Exercise: comparing minimum direct gaps across crystals that contain aluminium

Using LDA as implemented in CP2K 2026.2, the minimum direct gaps were calculated for 14 crystals that contain aluminium. The results are shown below. A relaxation with PBE preceded these calculations and provided the crystal structures. Keep in mind that the mean atomic mass needs no calculation of this kind, since the formula alone fixes it.

| crystal | structure | minimum direct gap (eV) | mean atomic mass (u) |
|---|---|---|---|
| Sc2AlIn3N6 | P1 | 1.7 | 45.45 |
| MgZnAl4O8 | F-43m | 4.2 | 23.26 |
| Al3Ga2As2P3 | Imm2 | 1.6 | 46.32 |
| Al7As5P2 | R3m | 1.8 | 44.67 |
| Al2Ga3As5 | Imm2 | 0.5 | 63.77 |
| Al4GaSb2As3 | R3m | 0.3 | 64.59 |
| Al3Ga3Fe2 | P2/m | 0.6 | 50.23 |
| AlP | wurtzite | 2.2 | 28.98 |
| AlGaIn2O6 | R3 | 1.9 | 42.23 |
| K2NaAlAs2 | Ibam | 1.1 | 46.34 |
| ScAlGaInO6 | R3 | 2.8 | 35.25 |
| GaAlN2 | P4/mmm | 1.8 | 31.18 |
| Al3GaO6 | R3 | 4.4 | 24.67 |
| ScAl2GaN4 | P4mm | 0.7 | 28.08 |

The minimum direct gap ranges from 0.3 eV for Al4GaSb2As3 up to 4.4 eV for Al3GaO6. Here the minimum direct gap and the mean atomic mass tend to move in opposite directions. Not every pair follows this. Although Al7As5P2 has a larger minimum direct gap than ScAl2GaN4 (1.8 eV against 0.7 eV), its mean atomic mass is higher (44.67 u against 28.08 u).